# Results for crystals of the CdI2 type: densities

Calculations with PBEsol in VASP give the densities of 11 crystals of the CdI2 type, collected in the table. The column of mean atomic mass is derived from the formula alone.

| crystal | density (g/cm³) | mean atomic mass (u) |
|---|---|---|
| TiO2 | 3.50 | 26.62 |
| NbH2 | 4.59 | 31.64 |
| TiS2 | 3.38 | 37.33 |
| VS2 | 3.97 | 38.35 |
| SrCl2 | 2.65 | 52.84 |
| TiSe2 | 5.51 | 68.60 |
| MnBr2 | 4.56 | 71.58 |
| HfS2 | 6.09 | 80.87 |
| FeI2 | 5.69 | 103.21 |
| GeI2 | 5.17 | 108.81 |
| W2C | 16.98 | 126.56 |

Crystals with a higher mean atomic mass tend to have a higher density as well. The trend does not hold for SrCl2 and NbH2. Although the mean atomic mass of SrCl2 is higher (52.84 u versus 31.64 u), its density, 2.65 g/cm³, is lower than that of NbH2, 4.59 g/cm³. Although the atoms of SrCl2 are heavier than those of NbH2, each takes up more volume (33.1 Å³ against 11.4 Å³), and this accounts for the lower density of SrCl2.